For 6 crystals of space group I4/mmm, we worked out the bulk modulus and lattice parameter a. The method was r2SCAN, and the program was the unnamed code. The table shows the values. We did not calculate the mean atomic mass. It comes directly from the formula of each crystal.

| crystal | bulk modulus (GPa) | a (Å) | mean atomic mass (u) |
|---|---|---|---|
| Al3V | 132 | 3.744 | 32.97 |
| ZrAu2 | 157 | 3.577 | 161.72 |
| PbF4 | 26 | 4.295 | 56.64 |
| TiAl3 | 116 | 3.824 | 32.20 |
| Ca2ZnN2 | 87 | 3.572 | 34.71 |
| MoGe2 | 176 | 3.319 | 80.40 |

The lattice parameter a is largest for PbF4, at 4.295 Å. It is smallest for MoGe2, at 3.319 Å. In most cases, a larger lattice parameter a goes with a lower bulk modulus. There may be exceptions. Al3V and Ca2ZnN2 go against this trend. The lattice parameter a of Al3V is larger (3.744 Å against 3.572 Å). But its bulk modulus is higher (132 GPa against 87 GPa). The lattice parameter a of ZrAu2 (3.577 Å) is close to that of Ca2ZnN2 (3.572 Å). The bulk modulus is not close, though. It is 157 GPa for ZrAu2 and 87 GPa for Ca2ZnN2.